Calculations with PBEsol in ABINIT gave the effective electron mass, effective hole mass and density shown below for 8 crystals of four elements. The column for mean atomic mass follows directly from each formula and involves no calculation of the crystal.

```
crystal             electron mass (mₑ)  hole mass (mₑ)  density (g/cm³)  mean atomic mass (u)
Ba2ZrSnO6 (Fm-3m)                  0.5           1.164            6.723                 58.06
Hf2SiGeO8 (Cmm2)                   0.6           2.071            7.785                 48.81
SiGeSn2O8 (Cmm2)                   0.2           1.511            6.241                 38.84
Al2GaP2N (Cm)                      0.4           0.470            3.350                 33.27
ScNbGe2O8 (I-4m2)                  1.6           2.600            5.102                 34.26
RbNaLi2O2 (Pmn2_1)                 0.5           1.830            2.721                 25.72
AlGaHgS4 (I-4)                     0.2           0.412            4.548                 60.79
SrW2PbO8 (I-4)                     1.4           2.236            7.494                 65.87
```

Most crystals with a higher density also show a higher mean atomic mass. The tendency does not hold for Hf2SiGeO8 and AlGaHgS4. Although Hf2SiGeO8 has the higher density, 7.785 g/cm³ against 4.548 g/cm³, its mean atomic mass of 48.81 u is lower than the 60.79 u of AlGaHgS4. The lower density of AlGaHgS4 compared with Hf2SiGeO8, despite heavier atoms, follows from a larger volume per atom: 22.2 Å³ against 10.4 Å³. Density is the ratio of mean atomic mass to volume per atom.